**Crystals of space group Pa-3: densities**

For 13 crystals of space group Pa-3, the densities were calculated at the r2SCAN level using VASP. The results are collected in the following table. Note on the columns: the mean atomic mass is obtained from the formula, not from the calculations.

| crystal | mean atomic mass (u) | density (g/cm³) |
|---|---|---|
| SiS2 | 30.74 | 3.27 |
| AlHO2 | 15.00 | 3.71 |
| AlAs | 50.95 | 4.00 |
| SiO2 | 20.03 | 4.55 |
| AlSb | 74.37 | 4.56 |
| CoS2 | 41.02 | 4.85 |
| SiSe2 | 62.01 | 5.28 |
| PdP2 | 56.12 | 5.92 |
| CoSe2 | 72.29 | 7.38 |
| CoAs2 | 69.59 | 7.43 |
| HfTe2 | 144.56 | 8.06 |
| PdSb2 | 116.65 | 8.37 |
| HfO2 | 70.16 | 10.32 |

As a rule, though not without exception, a crystal with a higher mean atomic mass also has a higher density. Compare AlSb and PdP2: the mean atomic mass is 74.37 u for AlSb and 56.12 u for PdP2, so AlSb has the higher mean atomic mass. Its density, however, is lower: 4.56 g/cm³ against 5.92 g/cm³. Why is AlSb less dense than PdP2 despite its heavier atoms? Its atoms take up more room (27.07 Å³ against 15.75 Å³), and density is mean atomic mass over volume per atom. Another counterexample follows from the values for HfTe2 and HfO2. The mean atomic mass is 144.56 u for HfTe2 and 70.16 u for HfO2, and the density is 8.06 g/cm³ for HfTe2 and 10.32 g/cm³ for HfO2, so HfTe2 has the higher mean atomic mass but its density is lower. HfTe2 is less dense than HfO2 even though its atoms are heavier. The reason is the volume per atom, 29.78 Å³ for HfTe2 and 11.29 Å³ for HfO2. Since density is mass over volume per atom, the larger volume decides the comparison. Split the table into the 3 crystals that contain aluminium and the rest. The mean density is 4.09 g/cm³ for the first group and 6.54 g/cm³ for the second.